Calculations with PBEsol in GPAW give the net spin moment per atom, surface energy, work function and band gap for the 6 films that contain fluorine in the table below.

| crystal | crystal structure | film | net moment per atom (μB) | surface energy (J/m²) | work function (eV) | band gap (eV) |
|---|---|---|---|---|---|---|
| FeF2(001) | rutile | 7.1 Å | 1.33 | 0.546 | 4.17 | 0.000 |
| MgFeF4(010) | Cmmm | 6.8 Å | 0.67 | 0.570 | 4.57 | 0.000 |
| TiOF(0001) | R-3m | 17.3 Å | 0.33 | 0.238 | 3.98 | 0.000 |
| CdCoF4(010) | Cmmm | 13.9 Å | 0.50 | 0.435 | 5.32 | 0.000 |
| CoF2(001) | rutile | 8.0 Å | 1.00 | 0.783 | 4.83 | 0.000 |
| K2RhF6(10-10) | P-3m1 | 4.9 Å | 0.11 | 0.212 | 5.02 | 0.000 |

The surface energy is highest for CoF2(001), at 0.783 J/m², and lowest for K2RhF6(10-10), at 0.212 J/m². In most of the table, the net spin moment per atom grows with the surface energy, so that a higher surface energy tends to come with a larger net spin moment per atom. One exception: MgFeF4(010) has a higher surface energy than FeF2(001) (0.570 J/m² against 0.546 J/m²), while its net spin moment per atom is smaller (0.67 μB against 1.33 μB).